### Crystals of space group P3m1: calculated density of states near the Fermi level, density and formation energy

The table below lists the density of states near the Fermi level, density and formation energy of 10 crystals of space group P3m1, calculated with PBE in VASP 6.6.1.

\begin{tabular}{lrrr}
\hline
crystal & DOS within 0.2 eV of the Fermi level (states/eV per atom) & density (g/cm³) & formation energy (eV/atom) \\
\hline
Ge7C & 0.073 & 5.173 & 0.345 \\
ZnAl2GeC & 0.410 & 3.927 & 0.263 \\
Ge5Pb & 0.135 & 5.859 & 0.136 \\
Ta2Ru2CN3 & 0.620 & 11.023 & 0.032 \\
ZnSiP2 & 0.212 & 3.298 & -0.185 \\
CoPd3Te2Se2 & 0.728 & 8.466 & -0.232 \\
Li3Ag3AsP & 0.041 & 5.469 & -0.330 \\
InAuPd3Sn & 0.415 & 11.780 & -0.426 \\
Zr3CoNi2Si3 & 0.571 & 5.872 & -0.460 \\
ZrTiVN3 & 0.524 & 6.318 & -1.432 \\
\hline
\end{tabular}

With 0.728 states/eV per atom, the density of states near the Fermi level of CoPd3Te2Se2 is the highest in the table. That of Li3Ag3AsP, 0.041 states/eV per atom, is the lowest. For most pairs of crystals, the one with the higher density also has the higher density of states near the Fermi level. Li3Ag3AsP and ZnSiP2 run against this tendency. Li3Ag3AsP has the higher density of the two (5.469 g/cm³ and 3.298 g/cm³), while its density of states near the Fermi level is lower (0.041 states/eV per atom and 0.212 states/eV per atom). A mean density of states near the Fermi level of 0.206 states/eV per atom is found for the 3 crystals that contain germanium, compared with 0.444 states/eV per atom for the rest. Although the density of Ge5Pb (5.859 g/cm³) is close to that of Zr3CoNi2Si3 (5.872 g/cm³), their density of states near the Fermi level differs clearly: 0.135 states/eV per atom against 0.571 states/eV per atom.